# Oxygen vacancies: calculated gap between filled and empty levels, defect formation energy, maximum shift of a host atom and outward shift of the neighbours

Here are the gap between filled and empty levels, defect formation energy, maximum shift of a host atom and outward shift of the neighbours I got for 15 oxygen vacancies. All values were calculated in Quantum ESPRESSO with PBEsol.

\begin{tabular}{lrrrrrr}
\hline
crystal & crystal structure & defect & gap between filled and empty levels (eV) & defect formation energy (eV) & max. shift of a host atom (Å) & mean outward shift of neighbours (Å) \\
\hline
SiO2 & Ima2 & O vacancy (site 1 of 3), cell of 35 atoms & 5.40 & 5.2 & 0.549 & -0.315 \\
ZrSi3O8 & P3 & O vacancy (site 4 of 4), cell of 35 atoms & 3.34 & 5.9 & 0.303 & -0.256 \\
MgZn2O3 & P3m1 & O vacancy (site 6 of 6), cell of 35 atoms & 1.53 & 3.8 & 0.310 & -0.218 \\
LaAs3O9 & C222\_1 & O vacancy (site 5 of 5), cell of 25 atoms & 2.95 & 1.1 & 0.206 & -0.202 \\
MgZnO2 & P3m1 & O vacancy (site 5 of 6), cell of 47 atoms & 1.42 & 3.8 & 0.304 & -0.191 \\
Hf3TiO8 & P-43m & O vacancy (4-fold site), cell of 23 atoms & 0.77 & 5.9 & 0.138 & -0.138 \\
NiO & R-3m & O vacancy, cell of 27 atoms & 0.34 & 2.3 & 0.136 & -0.131 \\
TiO2 & Fd-3m & O vacancy, cell of 23 atoms & 0.57 & 1.7 & 0.149 & -0.113 \\
TiGeO4 & I4\_1/a & O vacancy, cell of 23 atoms & 1.50 & 3.4 & 0.376 & -0.092 \\
Bi2SeO2 & I4/mmm & O vacancy, cell of 24 atoms & 0.57 & 3.2 & 0.042 & -0.037 \\
HfO2 & P4\_2/mnm & O vacancy, cell of 23 atoms & 1.08 & 1.6 & 0.049 & -0.015 \\
Ba3HfTi2O9 & Cmm2 & O vacancy (next to 2 Hf), cell of 29 atoms & 0.00 & 6.7 & 0.056 & 0.015 \\
LiTaO3 & R3c & O vacancy, cell of 39 atoms & 0.49 & 6.6 & 0.114 & 0.022 \\
BAsO4 & I-4 & O vacancy, cell of 29 atoms & 3.07 & 2.3 & 0.431 & 0.418 \\
VSO5 & P4/n & O vacancy (1-fold site), cell of 27 atoms & 0.36 & 3.1 & 0.670 & 0.670 \\
\hline
\end{tabular}

The defect formation energy ranged from 1.1 eV for the O vacancy in LaAs3O9 up to 6.7 eV for the O vacancy in Ba3HfTi2O9. In this table the defect formation energy and the outward shift of the neighbours showed no clear relation. These were neutral defects, and the energies assumed atoms exchanged with the pure elements.